Calculated values of minimum direct gap and ionisation energy for films that contain sulfur

We calculated the minimum direct gap and ionisation energy of 7 films that contain sulfur with PBE, using VASP, and collect the results in the table below. The geometries underlying these results were relaxed with LDA in a preceding step.

```
crystal         crystal structure    film  minimum direct gap (eV)  ionisation energy (eV)
MgZn2S3(010)                   Cm  17.2 Å                     2.71                    5.91
Zn2GeS4(101)                I-42m  14.0 Å                     2.57                    6.20
Ga2S3(110)                   Imm2  13.7 Å                     2.48                    6.40
Na2S(110)            antifluorite   6.8 Å                     2.30                    4.50
MgSnSeS(11-20)                R3m   5.9 Å                     1.93                    4.83
CdHgSeS(11-20)               P3m1   6.3 Å                     1.57                    5.69
MgSnTeS(11-20)                R3m  18.3 Å                     0.54                    4.13
```

- The largest minimum direct gap in the table belongs to MgZn2S3(010) (2.71 eV) and the smallest minimum direct gap to MgSnTeS(11-20) (0.54 eV).
- In general, the minimum direct gap increases with the ionisation energy, so that a higher ionisation energy mostly goes along with a larger minimum direct gap.
- This trend is not without exceptions. Ga2S3(110) has a higher ionisation energy than MgZn2S3(010) (6.40 eV against 5.91 eV), yet its minimum direct gap is smaller (2.48 eV against 2.71 eV).
- The same kind of exception also holds for CdHgSeS(11-20) and Na2S(110), where the ionisation energy of CdHgSeS(11-20) (5.69 eV) is higher than that of Na2S(110) (4.50 eV), although the minimum direct gap of CdHgSeS(11-20) (1.57 eV) is smaller than the 2.30 eV of Na2S(110).